### Crystals that contain phosphorus: density, volume per atom and formation energy

This table gives 18 crystals that contain phosphorus with their density, volume per atom and formation energy, calculated in VASP 6.6.1 with PBE. The mean atomic mass is fixed by the formula and is not a result of the runs.

```
crystal	mean atomic mass (u)	density (g/cm³)	volume per atom (Å³)	formation energy (eV/atom)
MnCoP (Pnma)	48.28	7.114	11.27	-0.6614
BiPO4 (Cmmm)	50.66	7.048	11.93	-1.2596
V4Ga2PN (P-6m2)	48.52	6.040	13.34	-0.5273
AlGa4P2N3 (Cm)	40.98	4.593	14.82	-0.3715
Al4B3P7 (Cm)	25.51	2.563	16.53	-0.3524
Al4PS3N (P-6m2)	27.68	2.677	17.17	-0.3609
Al2Ga2P3N (Fmm2)	37.54	3.478	17.92	-0.5223
ZnSiP2 (I-42d)	38.85	3.337	19.34	-0.3276
Y2PTe2O (P-3m1)	80.00	6.163	21.56	-1.0412
AlGa2In3As3P3 (P31m)	69.05	4.579	25.04	-0.2728
Al2SbP (F-43m)	51.67	3.393	25.29	-0.3077
La4P3N (Pm-3m)	82.82	5.350	25.71	-1.3493
Zn2PbSbP (P4mm)	98.14	6.279	25.95	0.0643
Ga2In5As3P4 (R3m)	75.87	4.813	26.18	-0.2341
In3Sb3As2P4 (Cm)	81.96	4.782	28.46	0.0734
In8As7P (Pm)	92.12	5.234	29.23	-0.2380
Sr2PH (P3m1)	51.81	2.877	29.91	-0.7945
Sr4Bi2PN (Amm2)	101.68	5.378	31.39	-0.6905
```

A larger volume per atom generally goes with a higher mean atomic mass here, though not in every case. One exception: the volume per atom of Al2Ga2P3N is larger than that of BiPO4, 17.92 Å³ against 11.93 Å³, yet its mean atomic mass, 37.54 u, is lower than 50.66 u. With volume per atom at 25.29 Å³ for Al2SbP and 25.71 Å³ for La4P3N, mean atomic mass still separates them: 51.67 u and 82.82 u.